The table below lists the Poisson's ratio, Debye temperature and density of 19 crystals that contain cobalt, as calculated with MEAM in LAMMPS.

| crystal | Poisson's ratio | elastic Debye temperature (K) | density (g/cm³) |
|---|---|---|---|
| CoCu3 (Cmcm) | 0.3333 | 378 | 8.8 |
| Fe2CoNi (Imm2) | 0.3418 | 434 | 8.3 |
| Co5Ni (P2/m) | 0.3105 | 475 | 8.9 |
| CoCu3 (Cu3Au type) | 0.3148 | 396 | 8.8 |
| FeCoNi2 (Cmmm) | 0.3149 | 462 | 8.6 |
| FeCo8 (I4/mmm) | 0.3177 | 463 | 8.7 |
| CoCu (NiAs type) | 0.3454 | 411 | 8.8 |
| FeCo3 (C2/m) | 0.3370 | 444 | 8.5 |
| CoPt (Pmma) | 0.3485 | 310 | 15.6 |
| MnFe4Co3 (Pm) | 0.3321 | 418 | 8.1 |
| Co5Pd3 (Amm2) | 0.2944 | 517 | 10.1 |
| MnFe2CoNi8 (Pmm2) | 0.2995 | 470 | 8.5 |
| MnFe2Co2Ni7 (P-4m2) | 0.3028 | 469 | 8.5 |
| Co2Ni (I4/mmm) | 0.3084 | 471 | 8.9 |
| Mn2Fe3Co3 (Pmma) | 0.3499 | 400 | 8.2 |
| Fe3CoNi8 (C2/m) | 0.2898 | 489 | 8.6 |
| AlCo (CsCl type) | 0.2224 | 618 | 6.1 |
| Co5Cu (P-6m2) | 0.3195 | 447 | 8.8 |
| Al6CoNi2 (P-31m) | 0.3417 | 417 | 4.4 |

Knowing the density of a crystal in this table does not allow a reliable estimate of its Poisson's ratio. The density ranges from 4.4 g/cm³ for Al6CoNi2 to 15.6 g/cm³ for CoPt.